Calculated volume per atom and density of crystals of three elements

The table below lists the volume per atom and density of 9 crystals of three elements, calculated with LDA in CP2K. The mean atomic mass column needs no calculation of the crystal. The formula fixes it.

\begin{tabular}{lrrrr}
\hline
crystal & structure & volume per atom (Å³) & density (g/cm³) & mean atomic mass (u) \\
\hline
GeSb2Se4 & R-3m & 23.22 & 6.457 & 90.29 \\
Mg5ZnTe6 & P-31m & 25.34 & 5.201 & 79.38 \\
Ge4Se3S & P4/mmm & 20.43 & 5.685 & 69.94 \\
Na3I2Br & P4/mmm & 28.31 & 3.936 & 67.11 \\
Mg4TeSe3 & P3m1 & 27.60 & 3.473 & 57.72 \\
Mg2MnIn & Heusler & 19.14 & 4.736 & 54.59 \\
Mg3Cu3P4 & P-43m & 17.29 & 3.721 & 38.74 \\
ZnGeO3 & R-3 & 9.59 & 6.440 & 37.20 \\
Si4GeC5 & I-4m2 & 10.34 & 3.935 & 24.50 \\
\hline
\end{tabular}

Crystals with a higher mean atomic mass mostly have a larger volume per atom as well. An exception is GeSb2Se4: its mean atomic mass is higher than that of Na3I2Br (90.29 u against 67.11 u), yet its volume per atom is smaller (23.22 Å³ against 28.31 Å³).

Na3I2Br has the largest volume per atom, 28.31 Å³, and ZnGeO3 the smallest, 9.59 Å³. The 4 crystals that contain germanium have a mean volume per atom of 15.89 Å³, the others one of 23.54 Å³.